Films with (100) faces that contain germanium: mean nearest-neighbour distance and surface energy

The table below gives the mean nearest-neighbour distance and surface energy of 18 films with (100) faces that contain germanium, calculated with PET-OMAD-S in UPET.

```
crystal          crystal structure    film  mean nearest-neighbour distance (Å)  surface energy (J/m²)
PtGe2(100)                    Pnnm  11.5 Å                               2.4560                    1.6
GeSnO4(100)                P-42_1m   6.9 Å                               1.8892                    1.1
WSiGe(100)                    C2/m  12.4 Å                               2.5949                    2.1
Si2Ge4Sn3C(100)               Imm2   4.0 Å                               2.2901                    0.7
NiPtGe2(100)                Pmn2_1   7.2 Å                               2.3808                    1.5
Re2SiGe(100)                  P2_1   4.8 Å                               2.4488                    1.8
Pd2SiGe(100)                Pmn2_1   8.7 Å                               2.4230                    1.4
TiGeO4(100)                   Cmmm   6.5 Å                               1.8253                    0.5
TiPtSiGe(100)               Pmn2_1   3.7 Å                               2.3981                    1.4
W2MoSi4Ge2(100)               Fmm2   6.9 Å                               2.5648                    2.0
W3Si4Ge2(100)                 C2/m  17.9 Å                               2.5257                    2.6
Ti2SiGe3(100)                   C2   6.4 Å                               2.5583                    1.7
TaWSi2Ge2(100)                C2/m  16.4 Å                               2.6334                    1.8
NiPdGe(100)                 P4/nmm   5.5 Å                               2.3870                    1.7
HfNiGe2(100)                Pmn2_1   5.8 Å                               2.4867                    1.4
Ag2GeO3(100)                  Pmmn   7.6 Å                               1.8844                    0.7
BaLi2GeS4(100)               I-42m   6.7 Å                               2.3701                    0.4
LaPd2Ge2(100)               I4/mmm   6.5 Å                               2.5964                    1.1
```

The surface energy ranges from 0.4 J/m² for BaLi2GeS4(100) to 2.6 J/m² for W3Si4Ge2(100). The surface energies and mean nearest-neighbour distances broadly rise together: crystals with a higher surface energy mostly show a larger mean nearest-neighbour distance. The tendency does not hold for Re2SiGe(100) and LaPd2Ge2(100). Here the crystal with the higher surface energy, Re2SiGe(100) (1.8 J/m² against 1.1 J/m²), has the smaller mean nearest-neighbour distance (2.4488 Å against 2.5964 Å).